This entry collects maximum gap near the Fermi level and maximum atomic spin moment for 11 point defects in crystals that contain oxygen. The values come from HSE06 calculations carried out in VASP 6.6.1. Structural relaxation was carried out separately, with r2SCAN, before these values were calculated.

\begin{tabular}{lrrrr}
\hline
crystal & crystal structure & defect & max. gap near the Fermi level (eV) & max. spin moment of an atom (μB) \\
\hline
Li2O & Pnma & 6.25\% P & 4.0 & 0.331 \\
YScO3 & R32 & F-doped, cell of 30 atoms & 5.7 & 0.174 \\
Mg2SiGeO6 & R3 & In-doped, cell of 40 atoms & 5.4 & 0.097 \\
HfTiO4 & P2\_12\_12 & Nb-doped, cell of 24 atoms & 3.5 & 0.661 \\
ScAsO4 & I4\_1/amd & 25\% Si & 4.7 & 0.216 \\
Li3BiO4 & P2/c & 4.17\% F & 1.4 & 0.238 \\
MgZnO2 & Cm & Zn vacancy (site 1 of 4), cell of 31 atoms & 2.2 & 0.543 \\
Zr3HfO8 & P-4m2 & 8.33\% Y & 5.6 & 0.064 \\
LaVO4 & I4\_1/amd & Ti-doped, cell of 36 atoms & 4.1 & 0.180 \\
MoO2 & fluorite & P-doped, cell of 48 atoms & 2.0 & 1.820 \\
TiZnO3 & R-3 & Ag-doped, cell of 40 atoms & 2.5 & 0.538 \\
\hline
\end{tabular}

The maximum atomic spin moment and the maximum gap near the Fermi level tend to move in opposite directions across the table. The tendency does not hold for Nb-doped HfTiO4 and Li3BiO4 with 4.17% F. Although Nb-doped HfTiO4 has a larger maximum gap near the Fermi level (3.5 eV, against 1.4 eV for Li3BiO4 with 4.17% F), its maximum atomic spin moment of 0.661 μB is larger than the 0.238 μB of Li3BiO4 with 4.17% F. P-doped MoO2 has the largest maximum atomic spin moment in the table, at 1.820 μB, while Zr3HfO8 with 8.33% Y has the smallest, at 0.064 μB.